Point defects in crystals that contain magnesium: change in volume per atom, gap between filled and empty levels and distance to the site's neighbours

This table covers 6 point defects in crystals that contain magnesium. The change in volume per atom, gap between filled and empty levels and distance to the site's neighbours shown for each were calculated with r2SCAN, with VASP 6.6.1 as the code.

| crystal | crystal structure | defect | change in volume (%) | gap between filled and empty levels (eV) | mean distance to neighbours (Å) |
|---|---|---|---|---|---|
| Mg2C3 | Pnnm | 8.33% O | 1.114 | 1.803 | 1.958 |
| MgZn3O4 | Pmc2_1 | 6.25% N | 0.659 | 0.626 | 2.002 |
| MgO | rock salt | Be-doped, cell of 54 atoms | -0.484 | 5.577 | 2.102 |
| BaMg2P2 | P-3m1 | Cu-doped, cell of 30 atoms | -1.456 | 0.000 | 2.536 |
| MgHgTeSe | P3m1 | 11.1% Al | 0.227 | 0.000 | 2.587 |
| MgCd4Te4Se | Cm | 25% Sb | -0.480 | 0.000 | 2.830 |

Broadly speaking, the crystals whose distance to the site's neighbours is larger are the ones whose gap between filled and empty levels is smaller. The trend does not hold for Be-doped MgO and Mg2C3 with 8.33% O. The distance to the site's neighbours is 2.102 Å for Be-doped MgO and 1.958 Å for Mg2C3 with 8.33% O, while the gap between filled and empty levels is 5.577 eV for Be-doped MgO, which is larger than the 1.803 eV of Mg2C3 with 8.33% O.